Below, the table shows the elastic constant C33 and mean nearest-neighbour distance of 11 crystals that contain platinum, as we calculate them with EAM in LAMMPS.

| crystal | structure | C33 (GPa) | mean nearest-neighbour distance (Å) |
|---|---|---|---|
| Au5Pt3 | P4mm | 185.85 | 2.7929 |
| CuAgPt2 | P4/mmm | 280.54 | 2.6905 |
| Ta2Pt | I4/mcm | 249.09 | 2.6825 |
| Fe2Pd3Pt3 | P4mm | 287.43 | 2.6787 |
| Co3PdPt2 | P4/mmm | 247.26 | 2.6143 |
| FeNiPdPt | P4/mmm | 193.42 | 2.5915 |
| FeNi2Pt2 | R-3m | 274.95 | 2.5418 |
| Fe4Ni7Pt5 | P-4m2 | 225.62 | 2.5398 |
| Fe2NiPt | P4/mmm | 212.89 | 2.5339 |
| FeNi2Pt | R-3m | 268.90 | 2.5139 |
| FeCo3Ni3Pt | P-4m2 | 198.68 | 2.4967 |

The mean nearest-neighbour distance does not follow the elastic constant C33 in any clear way here. At 287.43 GPa, the elastic constant C33 of Fe2Pd3Pt3 is the highest elastic constant C33 in the table. The lowest elastic constant C33 belongs to Au5Pt3, with 185.85 GPa.